Crystals that contain hafnium: formation energy and density of states near the Fermi level

r2SCAN calculations in the unnamed code supply the formation energy and density of states near the Fermi level for the 10 crystals that contain hafnium of this table.

```
crystal     structure  formation energy (eV/atom)  DOS within 0.2 eV of the Fermi level (states/eV per atom)
Hf2SiC           Pmmn                       -0.73                                                      0.213
Hf2NbAlN4       I-4m2                       -1.46                                                      0.219
HfNiGe         P6_3mc                       -0.77                                                      0.227
Zr3HfN4          Imm2                       -1.89                                                      0.249
HfP          P6_3/mmc                       -1.44                                                      0.255
HfTa2Nb2C5         Cm                       -0.82                                                      0.298
HfNbWC3          P3m1                       -0.58                                                      0.338
HfCo2Si2       I4/mmm                       -0.70                                                      0.427
ZrHfC             R3m                       -0.77                                                      0.545
HfMoN2         P4/mmm                       -1.03                                                      0.618
```

The formation energy and the density of states near the Fermi level vary here without a clear connection. At 0.618 states/eV per atom, the density of states near the Fermi level of HfMoN2 is the highest in the table. That of Hf2SiC, at 0.213 states/eV per atom, is the lowest.